## Computed values for crystals that contain sulfur: band gap and volume per atom

For 15 crystals that contain sulfur, the band gap and volume per atom were calculated with r2SCAN0, using VASP. The results are given in the following table. A note on the mass column. No calculation is needed for it. It comes from the chemical formula alone.

\begin{tabular}{lrrr}
\hline
crystal & mean atomic mass (u) & band gap (eV) & volume per atom (Å³) \\
\hline
NaScS2 (R-3m) & 33 & 3.7 & 19.9 \\
KScS2 (R-3m) & 37 & 3.8 & 22.9 \\
Cu2S (Pn-3m) & 53 & 3.6 & 20.0 \\
ScInS2 (R-3m) & 56 & 1.6 & 22.7 \\
BeAg2SnS4 (I-42m) & 59 & 2.5 & 21.0 \\
ScRhS (half-Heusler) & 60 & 1.2 & 16.8 \\
AgGaS2 (P-4m2) & 60 & 2.9 & 21.3 \\
HfBeAg2S4 (I-42m) & 66 & 3.9 & 21.2 \\
ZnAg2GeSe2S2 (Fmm2) & 72 & 2.0 & 23.0 \\
InCdPS (R3m) & 73 & 2.5 & 25.2 \\
InCdAsS (R3m) & 84 & 1.9 & 26.6 \\
InCdSbS (R3m) & 95 & 1.2 & 29.9 \\
HgS (zinc blende) & 116 & 1.3 & 25.5 \\
PbS (rock salt) & 120 & 1.6 & 26.4 \\
Hg2SeS (P-4m2) & 128 & 0.9 & 27.2 \\
\hline
\end{tabular}

A rough rule holds in this set. A higher mean atomic mass tends to come with a larger volume per atom. Treat it as a tendency only. Not every pair follows the trend. For ScRhS the mean atomic mass is 60 u and the volume per atom is 16.8 Å³. For KScS2 they are 37 u and 22.9 Å³. So ScRhS has the higher mean atomic mass, but its volume per atom is smaller. Start with the extremes. InCdSbS has the largest volume per atom in the table, at 29.9 Å³. ScRhS has the smallest, at 16.8 Å³. Now follow one group of the periodic table: InCdPS 25.2 Å³, InCdAsS 26.6 Å³, InCdSbS 29.9 Å³. Only one element changes, moving down the group. The volume per atom rises at each step.